Calculations with r2SCAN in GPAW supply the maximum atomic spin moments of 12 crystals of two elements, and the table collects the results. It should be kept in mind that the geometries come from a prior relaxation with PBE. The mean atomic mass requires no calculation of the crystal at all, since it follows from the formula.

| crystal | structure | mean atomic mass (u) | max. spin moment of an atom (μB) |
|---|---|---|---|
| MnO2 | Fd-3m | 29 | 2.93 |
| VF2 | rutile | 30 | 2.63 |
| Fe5Si3 | P6_3/mcm | 45 | 2.27 |
| Mn3Ga | Pm-3n | 59 | 1.48 |
| NiCu | R-3m | 61 | 0.53 |
| MnGa | CsCl type | 62 | 3.50 |
| VSe | NiAs type | 65 | 2.38 |
| MnGa4 | Im-3m | 67 | 2.00 |
| NbFe2 | P6_3/mmc | 68 | 2.45 |
| FeBr2 | rutile | 72 | 3.49 |
| NiAg | R-3m | 83 | 0.64 |
| Fe3Pt | Cu3Au type | 91 | 3.06 |

For this set of crystals, the mean atomic mass and the maximum atomic spin moment vary largely independently of one another. Although NiCu and MnGa hardly differ in mean atomic mass (61 u and 62 u), they are clearly apart in maximum atomic spin moment, the values being 0.53 μB for NiCu and 3.50 μB for MnGa. The two ends of the table in maximum atomic spin moment are MnGa, with 3.50 μB, and NiCu, with 0.53 μB, the former having the largest maximum atomic spin moment and the latter the smallest maximum atomic spin moment.